For 11 crystals that contain strontium we tabulate the minimum optical phonon frequency, transverse speed of sound and maximum zone-centre phonon frequency without LO shift. These are computed results, obtained with PBEsol using Quantum ESPRESSO.

```
crystal	min. optical phonon at Γ (cm⁻¹)	transverse speed of sound (km/s)	max. phonon at Γ, no LO shift (cm⁻¹)
SrSi (Cmcm)	110	3.034	353.4
NaSrP (P4/nmm)	54	2.110	271.2
SrAuSb (P6_3/mmc)	20	1.934	157.0
SrSi2 (P4_132)	62	2.956	418.9
SrZnAsF (P4/nmm)	75	2.474	292.3
SrAl2Te4 (I422)	36	1.894	342.9
SrSnO3 (cubic perovskite)	55	3.884	695.5
NaSrAs (half-Heusler)	148	2.279	167.7
SrI2 (fluorite)	83	1.342	88.3
SrAl2Si2 (P-3m1)	107	3.615	369.6
BaSrGe (half-Heusler)	96	1.645	107.1
```

There is a tendency, rather than a strict rule, for a higher maximum zone-centre phonon frequency without LO shift to accompany a higher transverse speed of sound. One case running against this is SrAl2Te4, whose maximum zone-centre phonon frequency without LO shift (342.9 cm⁻¹) exceeds that of NaSrAs (167.7 cm⁻¹) while its transverse speed of sound (1.894 km/s) is lower than that of NaSrAs (2.279 km/s). Of the crystals listed, SrSnO3 has the highest transverse speed of sound (3.884 km/s) and SrI2 the lowest (1.342 km/s). The 3 crystals that contain silicon have a mean transverse speed of sound of 3.202 km/s, the others a mean of 2.195 km/s.